The table lists minimum direct gap, ionisation energy and electron affinity for 6 films with (111) faces that contain fluorine, all calculated with HSE06 in VASP. Before these calculations, the structures had been relaxed with PBEsol.

| crystal | crystal structure | film | minimum direct gap (eV) | ionisation energy (eV) | electron affinity (eV) |
|---|---|---|---|---|---|
| Ge3F(111) | – | 10 Å, H-capped, F at the surface | 0.93 | 7.6 | 6.7 |
| Si3F(111) | – | 9 Å, H-capped, F at the surface | 2.17 | 7.2 | 5.6 |
| Sr3Cl2F4(111) | – | 10 Å, Cl at the surface | 6.92 | 9.6 | 2.7 |
| CaF2(111) | fluorite | 15.7 Å | 8.80 | 9.7 | 1.1 |
| SrF2(111) | fluorite | 13.3 Å | 8.31 | 9.3 | 1.1 |
| Sr3H2F4(111) | – | 10 Å, H at the surface | 6.00 | 6.4 | 1.0 |

A tendency showed between ionisation energy and minimum direct gap: the two mostly rose together. The comparison of Ge3F(111) with Sr3H2F4(111) ran the other way. With 7.6 eV against 6.4 eV, Ge3F(111) had the higher ionisation energy, yet its minimum direct gap of 0.93 eV was smaller than the 6.00 eV of Sr3H2F4(111). Of the crystals listed, CaF2(111) had the highest ionisation energy, 9.7 eV, and Sr3H2F4(111) the lowest ionisation energy, 6.4 eV.